### Comparing electron affinity, ionisation energy and band gap among films with (11-20) faces

The following table gives calculated values for the electron affinity, ionisation energy and band gap of 9 films with (11-20) faces. The calculations were carried out in VASP 6.6.1 with LAK. It should be mentioned that the crystal structures were taken from an earlier relaxation with r2SCAN.

<table>
<tr><th>crystal</th><th>crystal structure</th><th>film</th><th>electron affinity (eV)</th><th>ionisation energy (eV)</th><th>band gap (eV)</th></tr>
<tr><td>HgPbS2(11-20)</td><td>R3m</td><td>6.1 Å</td><td>3.78</td><td>5.6</td><td>1.8</td></tr>
<tr><td>Si3Sn(11-20)</td><td>P3m1</td><td>6.0 Å, H-capped</td><td>2.75</td><td>5.3</td><td>2.6</td></tr>
<tr><td>RbAsF6(11-20)</td><td>R-3</td><td>11.4 Å</td><td>3.38</td><td>10.0</td><td>6.6</td></tr>
<tr><td>Al2PN(11-20)</td><td>P3m1</td><td>6.9 Å</td><td>3.38</td><td>5.6</td><td>2.2</td></tr>
<tr><td>Sn2TeSe(11-20)</td><td>R-3m</td><td>4.3 Å</td><td>3.53</td><td>4.8</td><td>1.2</td></tr>
<tr><td>MgCdSe2(11-20)</td><td>R-3m</td><td>7.9 Å</td><td>4.25</td><td>5.4</td><td>1.1</td></tr>
<tr><td>SrGaSiH(11-20)</td><td>P3m1</td><td>8.3 Å</td><td>3.30</td><td>4.1</td><td>0.8</td></tr>
<tr><td>MgHg2S3(11-20)</td><td>P3m1</td><td>8.2 Å</td><td>4.37</td><td>6.2</td><td>1.8</td></tr>
<tr><td>Cs2PtC2(11-20)</td><td>P-3m1</td><td>8.6 Å</td><td>1.50</td><td>2.1</td><td>0.6</td></tr>
</table>

The band gap ranges from 0.6 eV for Cs2PtC2(11-20) to 6.6 eV for RbAsF6(11-20). There is a general tendency for the band gap to be larger where the ionisation energy is higher. The trend does not hold for HgPbS2(11-20) and Si3Sn(11-20). Although the ionisation energy of HgPbS2(11-20) is higher (5.6 eV compared with 5.3 eV), its band gap of 1.8 eV is smaller than the 2.6 eV of Si3Sn(11-20).